Crystals of four elements compared by band gap and effective hole mass

We calculated the band gap and effective hole mass for 19 crystals of four elements with PBE in VASP, and the results are listed below. You do not need a calculation for the mean atomic mass: it comes straight from the formula.

```json
[
  {"crystal": "ZrTiSn2O6", "structure": "R3m", "band gap (eV)": 2.1, "mean atomic mass (u)": 47, "hole mass (mₑ)": 0.778},
  {"crystal": "ScGa3In4N8", "structure": "Pm", "band gap (eV)": 0.5, "mean atomic mass (u)": 52, "hole mass (mₑ)": 0.280},
  {"crystal": "Y2Sc2InN5", "structure": "I4/mmm", "band gap (eV)": 0.3, "mean atomic mass (u)": 45, "hole mass (mₑ)": 0.390},
  {"crystal": "Cs2Ge2Br3Cl3", "structure": "P-4m2", "band gap (eV)": 0.9, "mean atomic mass (u)": 76, "hole mass (mₑ)": 0.097},
  {"crystal": "Al2GaIn2P5", "structure": "R3m", "band gap (eV)": 1.0, "mean atomic mass (u)": 51, "hole mass (mₑ)": 0.236},
  {"crystal": "Li2ZrNiO4", "structure": "C2/m", "band gap (eV)": 1.3, "mean atomic mass (u)": 28, "hole mass (mₑ)": 1.404},
  {"crystal": "ZnTl2SnS4", "structure": "C2/m", "band gap (eV)": 0.8, "mean atomic mass (u)": 90, "hole mass (mₑ)": 0.495},
  {"crystal": "Si5GeSnC5", "structure": "P3", "band gap (eV)": 1.8, "mean atomic mass (u)": 33, "hole mass (mₑ)": 0.567},
  {"crystal": "MgTa2SnO8", "structure": "Amm2", "band gap (eV)": 2.2, "mean atomic mass (u)": 53, "hole mass (mₑ)": 1.528},
  {"crystal": "LuYSc2O6", "structure": "R32", "band gap (eV)": 3.5, "mean atomic mass (u)": 45, "hole mass (mₑ)": 0.767},
  {"crystal": "Zn2SiGeP4", "structure": "I-4", "band gap (eV)": 1.2, "mean atomic mass (u)": 44, "hole mass (mₑ)": 0.273},
  {"crystal": "Ca6BiSbN2", "structure": "Fm-3m", "band gap (eV)": 0.4, "mean atomic mass (u)": 60, "hole mass (mₑ)": 0.139},
  {"crystal": "Al5Ga2As5P2", "structure": "R3m", "band gap (eV)": 1.1, "mean atomic mass (u)": 51, "hole mass (mₑ)": 0.218},
  {"crystal": "Y2Sc3InN6", "structure": "Pm", "band gap (eV)": 1.1, "mean atomic mass (u)": 43, "hole mass (mₑ)": 0.396},
  {"crystal": "Ti2SnPbO6", "structure": "R32", "band gap (eV)": 1.1, "mean atomic mass (u)": 52, "hole mass (mₑ)": 0.496},
  {"crystal": "AlGaCu2Se4", "structure": "I-4", "band gap (eV)": 0.4, "mean atomic mass (u)": 67, "hole mass (mₑ)": 0.185},
  {"crystal": "Hg4GeSnSe8", "structure": "C2", "band gap (eV)": 0.3, "mean atomic mass (u)": 116, "hole mass (mₑ)": 0.143},
  {"crystal": "LaYCu2O4", "structure": "C2/m", "band gap (eV)": 2.6, "mean atomic mass (u)": 52, "hole mass (mₑ)": 2.012},
  {"crystal": "TiPbSO2", "structure": "Amm2", "band gap (eV)": 1.3, "mean atomic mass (u)": 64, "hole mass (mₑ)": 0.262}
]
```

The effective hole mass runs from 0.097 mₑ for Cs2Ge2Br3Cl3 up to 2.012 mₑ for LaYCu2O4. There is a tendency here: a larger effective hole mass usually goes along with a larger band gap.

The trend is not followed by Y2Sc2InN5 and Cs2Ge2Br3Cl3. The effective hole mass of Y2Sc2InN5 is larger (0.390 mₑ, against 0.097 mₑ for Cs2Ge2Br3Cl3), while the band gap of Y2Sc2InN5, at 0.3 eV, is smaller than the 0.9 eV of Cs2Ge2Br3Cl3. We find the same kind of exception for ZnTl2SnS4 and TiPbSO2. With 0.495 mₑ, ZnTl2SnS4 has the larger effective hole mass, while TiPbSO2 has 0.262 mₑ. The band gap of ZnTl2SnS4, however, is smaller: 0.8 eV against 1.3 eV for TiPbSO2. The crystals that contain oxygen, 7 in all, have a mean effective hole mass of 1.035 mₑ, while the other crystals have a mean of 0.285 mₑ. For ZrTiSn2O6, the effective hole mass is 0.778 mₑ and the band gap is 2.1 eV. For LuYSc2O6, the effective hole mass is close at 0.767 mₑ, but the band gap is clearly different at 3.5 eV.

Keep in mind that band gaps calculated with PBE are usually smaller than measured ones. One caution: these calculations can't show whether every crystal here can be made. Some are only known on paper.